# Calculated minimum optical phonon frequency, density and maximum zone-centre phonon frequency without LO shift for crystals that contain palladium

We calculated the minimum optical phonon frequency, density and maximum zone-centre phonon frequency without LO shift of 11 crystals that contain palladium. The method was SevenNet-0. The program was SevenNet. The results are collected in the table below.

```
crystal     structure  min. optical phonon at Γ (cm⁻¹)  density (g/cm³)  max. phonon at Γ, no LO shift (cm⁻¹)
Sr2CdPdO4      P4/mmm                              −93             5.12                                   668
CoPdSi2          P2_1                               93             7.29                                   358
Ta2PdO6          Cmmm                             −106             8.38                                   837
Fe2CoPdB2          Cm                              125             8.38                                   656
NiPdGe2        Pmn2_1                               59             8.56                                   229
In4Ni6AuPd       Pmm2                              −46             9.26                                   244
In2Pd3Ge         R-3m                              −55             9.68                                   224
PdPt2IrSi4         Pm                               25            10.98                                   339
NiPd2IrGe2     P2_1/m                               50            11.34                                   247
AuPd5Sn2         Amm2                               25            11.79                                   159
AgAu3Pd2         C2/m                               61            14.71                                   152
```

There is a tendency in the table. Crystals with a higher density generally show a lower maximum zone-centre phonon frequency without LO shift. It holds for most crystals, but not necessarily for all. Be careful with this trend. For PdPt2IrSi4, the density is 10.98 g/cm³ and the maximum zone-centre phonon frequency without LO shift is 339 cm⁻¹. For NiPdGe2, the density is 8.56 g/cm³ and the maximum zone-centre phonon frequency without LO shift is 229 cm⁻¹. Here the higher density comes with a maximum zone-centre phonon frequency without LO shift that is higher. The density is highest for AgAu3Pd2. Its value is 14.71 g/cm³. The density is lowest for Sr2CdPdO4. Its value is 5.12 g/cm³. The table lists the phonon frequencies. By convention, an imaginary frequency is written as a negative number. Whenever one appears, the structure cannot be stable in this form. Keep one limit in mind. These calculations do not show whether all of these crystals can be made. Some are known only on paper.